## A table of formation energy and band gap for crystals of three elements

Using r2SCAN as implemented in GPAW 26.7.0, we computed the formation energy and band gap of 7 crystals of three elements, and the table shows them side by side. No calculation is behind the mean atomic mass. The formula of each crystal determines it.

| crystal | structure | mean atomic mass (u) | formation energy (eV/atom) | band gap (eV) |
|---|---|---|---|---|
| In2BSb3 | Imm2 | 101 | 0.0812 | 0.0 |
| InAu2Sb3 | Imm2 | 146 | -0.0296 | 0.0 |
| GaSnBr5 | Immm | 84 | -0.8285 | 0.5 |
| Cs4Te5Se | Cm | 125 | -0.9098 | 0.7 |
| Zr7HfC8 | C2/m | 57 | -1.0802 | 0.0 |
| ScTlSe2 | I4/mcm | 102 | -1.2835 | 1.6 |
| Rb2SnF6 | Fm-3m | 45 | -2.9750 | 6.6 |

As a rule, though not without exceptions, the formation energy is lower where the band gap is larger. One pair that goes against it is GaSnBr5 and Zr7HfC8. Although GaSnBr5 has the larger band gap, 0.5 eV compared with 0.0 eV, its formation energy of -0.8285 eV/atom is higher than the -1.0802 eV/atom of Zr7HfC8.